Here we compare minimum direct gap, density, maximum zone-centre phonon frequency without LO shift and volume per atom for 10 crystals of two elements. The values come from calculations with BLYP, run in VASP 6.6.1.

```
crystal	structure	minimum direct gap (eV)	density (g/cm³)	max. phonon at Γ, no LO shift (cm⁻¹)	volume per atom (Å³)
Li2O	antifluorite	5.47	2.0	512	8.4
LiCl	rock salt	6.16	2.0	118	17.8
AlP	wurtzite	2.37	2.2	412	21.5
BP	wurtzite	2.94	2.9	771	12.1
AlN	wurtzite	4.19	3.1	709	10.8
SiGe	Pmma	0.56	3.6	438	23.2
ZnS	zinc blende	1.78	3.8	239	21.3
GaP	wurtzite	1.05	3.8	337	22.0
AlSb	wurtzite	0.85	3.9	298	31.7
AlSb	zinc blende	0.86	3.9	290	31.7
```

Consider the series BP 12.1 Å³, AlP 21.5 Å³, GaP 22.0 Å³. One element moves down a group, and the volume per atom increases each time. Minimum direct gap and volume per atom tend to move in opposite directions. Where the minimum direct gap is larger, the volume per atom is mostly smaller. LiCl goes against this. Its minimum direct gap is larger than that of AlN, 6.16 eV against 4.19 eV. Yet its volume per atom is larger: 17.8 Å³ against 10.8 Å³.